# Crystals that contain arsenic and their calculated maximum atomic spin moment and formation energy

Calculations with PBE+U in VASP 6.6.1 supply the maximum atomic spin moment and formation energy of the 16 crystals that contain arsenic shown below. The column of mean atomic mass is derived from the chemical formulae rather than from the calculations.

| crystal | max. spin moment of an atom (μB) | formation energy (eV/atom) | mean atomic mass (u) |
|---|---|---|---|
| Mn3AsF12 (Im-3m) | 4.46 | −2.723 | 29.23 |
| SrMn2As2O8 (R-3) | 4.61 | −2.172 | 36.56 |
| VAsO4F (C2/c) | 1.03 | −2.159 | 29.84 |
| Cs2MnAs2O7 (Cc) | 4.61 | −1.999 | 48.55 |
| BaMn2As2O10 (Fddd) | 3.69 | −1.921 | 37.14 |
| RbFeAs3O9 (P-6c2) | 3.76 | −1.753 | 36.43 |
| Fe2As3O10 (P2_1/m) | 4.09 | −1.639 | 33.10 |
| LiMn2AsO6 (Cmm2) | 3.25 | −1.624 | 28.77 |
| Co2BiAsO6 (Cmcm) | 2.72 | −1.562 | 49.78 |
| MnNiAs2O6 (C2/c) | 3.28 | −1.547 | 35.95 |
| VAg2AsO6 (P-1) | 0.00 | −1.508 | 43.76 |
| Gd2NiAs2 (P6_3/mmc) | 6.90 | −1.207 | 104.61 |
| La3GdAsP7 (Cc) | 6.89 | −1.081 | 72.14 |
| Ca2GdGaAs3 (Pnma) | 7.02 | −0.976 | 75.98 |
| Gd2AuAs3 (Pnma) | 6.91 | −0.911 | 122.71 |
| EuNiAs (P6_3/mmc) | 6.71 | −0.807 | 95.19 |

In general, a higher mean atomic mass is accompanied by a larger maximum atomic spin moment, though the relation is not strict. Compare VAg2AsO6 and Mn3AsF12: the mean atomic mass is higher for VAg2AsO6 (43.76 u against 29.23 u), whereas the maximum atomic spin moment of VAg2AsO6 is smaller (0.00 μB against 4.46 μB). This does not follow the tendency. A further exception is found in Co2BiAsO6 and Fe2As3O10: Co2BiAsO6 has the higher mean atomic mass (49.78 u against 33.10 u), yet its maximum atomic spin moment (2.72 μB) is smaller than that of Fe2As3O10 (4.09 μB). The largest maximum atomic spin moment in the table belongs to Ca2GdGaAs3 (7.02 μB). The smallest is that of VAg2AsO6 (0.00 μB). Of the crystals listed, 4 contain gadolinium. Their mean maximum atomic spin moment is 6.93 μB, compared with 3.52 μB for the others.